Calculated shear modulus, formation energy and mean nearest-neighbour distance for crystals that contain palladium

Using PET-OMat-S in UPET 0.3.1, we calculated the shear modulus, formation energy and mean nearest-neighbour distance of 9 crystals that contain palladium, which the table below summarizes.

```
crystal                  shear modulus (GPa)  formation energy (eV/atom)  mean nearest-neighbour distance (Å)
FePdB2 (Amm2)                           89.3                      −0.082                               1.9815
Mn2FeCoNi10Pd2 (I4/mmm)                 84.7                      −0.079                               2.4914
Mn4Co3Pd (P4/mmm)                       75.4                      −0.075                               2.5119
ScPdSb (half-Heusler)                   49.3                      −1.015                               2.7625
Al4AgPd (P4/mmm)                        37.4                      −0.161                               2.5925
TiAl2Pd3 (P-3m1)                        33.1                      −0.770                               2.6843
LaCu4Pd (R3m)                           29.2                      −0.276                               2.6493
Pd4SiGe3 (R3)                           16.0                      −0.363                               2.5790
TiPdTe4 (P-3m1)                         11.9                      −0.487                               2.7518
```

The highest formation energy in the set belongs to Mn4Co3Pd, at −0.075 eV/atom, while ScPdSb has the lowest formation energy, at −1.015 eV/atom. The mean nearest-neighbour distance mostly decreases as the formation energy increases. Mn4Co3Pd departs from this trend. Its formation energy is higher than that of FePdB2 (−0.075 eV/atom against −0.082 eV/atom), yet its mean nearest-neighbour distance is larger (2.5119 Å against 1.9815 Å).